Values of gap between filled and empty levels and maximum atomic spin moment are given for 8 point defects in crystals that contain oxygen. All were obtained from RPBE calculations performed with VASP 6.6.1. These calculations used structures relaxed in advance with PBE.

| crystal | crystal structure | defect | gap between filled and empty levels (eV) | max. spin moment of an atom (μB) |
|---|---|---|---|---|
| ZnRh2O4 | spinel | Rh vacancy, cell of 55 atoms | 0.017 | 0.1 |
| Na2TaNbO6 | R3 | Nb vacancy, cell of 39 atoms | 0.085 | 0.7 |
| LuScSi2O7 | C2 | Cd-doped, cell of 44 atoms | 0.000 | 0.1 |
| Mg2SiO4 | spinel | Al-doped, cell of 56 atoms | 0.000 | 0.1 |
| YTaO4 | P2/c | H interstitial, cell of 25 atoms | 0.417 | 0.4 |
| SiGe2PbO8 | C2 | 12.5% N | 1.265 | 0.6 |
| SiGe3O8 | P2 | F interstitial, cell of 25 atoms | 0.913 | 0.5 |
| HfO2 | P2_1/c | Bi-doped, cell of 24 atoms | 0.082 | 0.2 |

A larger gap between filled and empty levels tends to accompany a larger maximum atomic spin moment, though not in every case. Although the F interstitial in SiGe3O8 has a larger gap between filled and empty levels than the Nb vacancy in Na2TaNbO6 (0.913 eV and 0.085 eV), its maximum atomic spin moment of 0.5 μB is smaller than the 0.7 μB of the Nb vacancy in Na2TaNbO6.